**Table of surface energy and band gap, films with (10-10) faces that contain phosphorus**

Scope: 6 films with (10-10) faces that contain phosphorus. Quantities: surface energy and band gap. All were calculated with r2SCAN in GPAW 26.7.0.

```
crystal	crystal structure	film	surface energy (J/m²)	band gap (eV)
Ta2NbP3(10-10)	P-62m	19.7 Å	2.65	0.0
BP(10-10)	wurtzite	8.3 Å	1.59	0.9
AlP(10-10)	NiAs type	9.3 Å	1.16	0.0
InP(10-10)	wurtzite	10.8 Å	0.63	1.4
Na3P(10-10)	P6_3/mmc	4.3 Å	0.53	0.2
Mg4PBr5(10-10)	P-62m	6.8 Å	0.14	3.2
```

The trend is negative. Crystals whose surface energy is higher usually show a smaller band gap. The trend fails for BP(10-10) and AlP(10-10). Of the two, BP(10-10) has the higher surface energy, at 1.59 J/m² against 1.16 J/m². Yet its band gap of 0.9 eV is larger than the 0.0 eV of AlP(10-10). The surface energy ranges from 0.14 J/m² for Mg4PBr5(10-10) to 2.65 J/m² for Ta2NbP3(10-10).